## The ionisation energy, electron affinity, band gap and mean nearest-neighbour distance of sheets that contain sulfur

For 7 sheets that contain sulfur, the table gives the ionisation energy, electron affinity, band gap and mean nearest-neighbour distance. These are calculated values, obtained with r2SCAN+D3(BJ) in VASP 6.6.1.

```json
[
  {"crystal": "Ga2NiS4", "form": "single layer", "ionisation energy (eV)": 4.8, "electron affinity (eV)": 3.7, "band gap (eV)": 1.161, "mean nearest-neighbour distance (Å)": 2.26},
  {"crystal": "ZrHf2Te2S4", "form": "single layer", "ionisation energy (eV)": 5.8, "electron affinity (eV)": 5.0, "band gap (eV)": 0.826, "mean nearest-neighbour distance (Å)": 2.61},
  {"crystal": "HfS3", "form": "single layer", "ionisation energy (eV)": 6.2, "electron affinity (eV)": 4.7, "band gap (eV)": 1.475, "mean nearest-neighbour distance (Å)": 2.32},
  {"crystal": "ZrS3", "form": "2 layers", "ionisation energy (eV)": 6.3, "electron affinity (eV)": 4.8, "band gap (eV)": 1.469, "mean nearest-neighbour distance (Å)": 2.33},
  {"crystal": "ZrSnS4", "form": "single layer", "ionisation energy (eV)": 6.9, "electron affinity (eV)": 6.2, "band gap (eV)": 0.658, "mean nearest-neighbour distance (Å)": 2.56},
  {"crystal": "SnS2", "form": "parallel, S over a deeper S", "ionisation energy (eV)": 7.1, "electron affinity (eV)": 5.1, "band gap (eV)": 1.921, "mean nearest-neighbour distance (Å)": 2.57},
  {"crystal": "In2S3", "form": "single layer", "ionisation energy (eV)": 7.2, "electron affinity (eV)": 5.8, "band gap (eV)": 1.461, "mean nearest-neighbour distance (Å)": 2.57}
]
```

The mean nearest-neighbour distance and the electron affinity tend to move in the same direction here, so crystals with a larger mean nearest-neighbour distance generally have a larger electron affinity. The trend does not hold for ZrHf2Te2S4 and ZrSnS4. With 2.61 Å against 2.56 Å, ZrHf2Te2S4 has the larger mean nearest-neighbour distance, and still its electron affinity, at 5.0 eV, is smaller than that of ZrSnS4, at 6.2 eV. The mean nearest-neighbour distance is largest for ZrHf2Te2S4, with 2.61 Å, and smallest for Ga2NiS4, with 2.26 Å.